The table lists 20 crystals that contain silicon together with their longitudinal speed of sound and maximum zone-centre phonon frequency without LO shift, as calculated with PET-OMat-S in UPET 0.3.1. The mean atomic mass in the table follows from the formula alone, so no calculation was needed for it. Calculations of this kind don't show whether all of these crystals can be made, and some of them exist only on paper.

| crystal | longitudinal speed of sound (km/s) | max. phonon at Γ, no LO shift (cm⁻¹) | mean atomic mass (u) |
|---|---|---|---|
| Ag6MoSiO8 (R3) | 3.2 | 830.89 | 56 |
| Hf3IrSi4 (Pm) | 4.8 | 412.22 | 105 |
| Hf2TiNbSi4 (Pmmm) | 5.0 | 363.69 | 76 |
| HfTi2Ni2Si3 (Pm) | 5.3 | 468.88 | 59 |
| TiIrSi2 (Pmc2_1) | 5.3 | 467.56 | 74 |
| VIrSi (half-Heusler) | 5.4 | 309.69 | 90 |
| VGaSiC (P3m1) | 5.4 | 789.91 | 40 |
| CoPtSi2 (Pm) | 5.6 | 425.00 | 78 |
| Zr2TaSi2 (P4/mbm) | 6.0 | 428.86 | 84 |
| Ni3PdRu4Si4 (Pm) | 6.0 | 404.55 | 67 |
| ZrFePdSi2 (I-4m2) | 6.2 | 497.58 | 62 |
| HfTiNb2Si4 (Pm) | 6.7 | 439.84 | 66 |
| Si6Ge3C (Cm) | 7.0 | 613.87 | 40 |
| W2MoSi6 (Immm) | 7.0 | 447.43 | 70 |
| Si4PbC5 (P3m1) | 8.0 | 900.44 | 38 |
| TaSi4C5 (R3m) | 8.3 | 843.72 | 35 |
| TiVSi4 (F222) | 8.5 | 454.86 | 35 |
| Ti2Si3C5 (P3m1) | 9.4 | 819.71 | 24 |
| NbSi5C6 (P3m1) | 9.6 | 857.35 | 25 |
| TiSi4GeN8 (I-4) | 9.8 | 882.50 | 25 |

None of the other crystals reaches the longitudinal speed of sound of TiSi4GeN8, which is 9.8 km/s, and none goes below that of Ag6MoSiO8, which is 3.2 km/s. Where the mean atomic mass is higher, the longitudinal speed of sound is usually lower. A case that breaks the pattern is Zr2TaSi2 next to Ag6MoSiO8. Its mean atomic mass is higher, 84 u compared with 56 u, and still its longitudinal speed of sound is higher, 6.0 km/s compared with 3.2 km/s. A further exception is W2MoSi6 compared with VGaSiC. Although the mean atomic mass of W2MoSi6 is higher (70 u versus 40 u), its longitudinal speed of sound is higher (7.0 km/s versus 5.4 km/s).